### Elastic constant C12 and maximum zone-centre phonon frequency without LO shift of crystals that contain carbon

Below are the elastic constant C12 and maximum zone-centre phonon frequency without LO shift for 10 crystals that contain carbon. I computed every value with PET-OMAD-S in UPET.

```
crystal            C12 (GPa)  max. phonon at Γ, no LO shift (cm⁻¹)
Ti3V3Al2C4 (P3m1)       89.9                                   671
TaNb4C5 (P-6m2)        148.7                                   641
HfTiWC (P-6m2)         245.0                                   652
Hf2Ti2CN3 (R3m)        136.9                                   653
Ge4PbC3 (P3m1)          59.9                                   814
Zr2NbCN2 (P3m1)        137.6                                   619
TiTaVC2 (R3m)           96.1                                   670
Si4SnC5 (R3m)          103.6                                   900
MoSiC2 (P-4m2)         106.5                                   791
ZrSi2SnC2 (P3m1)       109.9                                   860
```

I get the lowest maximum zone-centre phonon frequency without LO shift for Zr2NbCN2 (619 cm⁻¹) and the highest maximum zone-centre phonon frequency without LO shift for Si4SnC5 (900 cm⁻¹). Where the maximum zone-centre phonon frequency without LO shift is higher, the elastic constant C12 is usually lower. The rule is not strict. ZrSi2SnC2 and Ti3V3Al2C4 do not fit the trend: maximum zone-centre phonon frequency without LO shift 860 cm⁻¹ against 671 cm⁻¹, yet elastic constant C12 109.9 GPa against 89.9 GPa, so the elastic constant C12 of ZrSi2SnC2 is higher. Averaged over the 3 crystals that contain silicon, the maximum zone-centre phonon frequency without LO shift is 850 cm⁻¹. For the rest it is 674 cm⁻¹.

Some of these crystals exist only on paper, and nothing in these calculations tells me whether they can be made.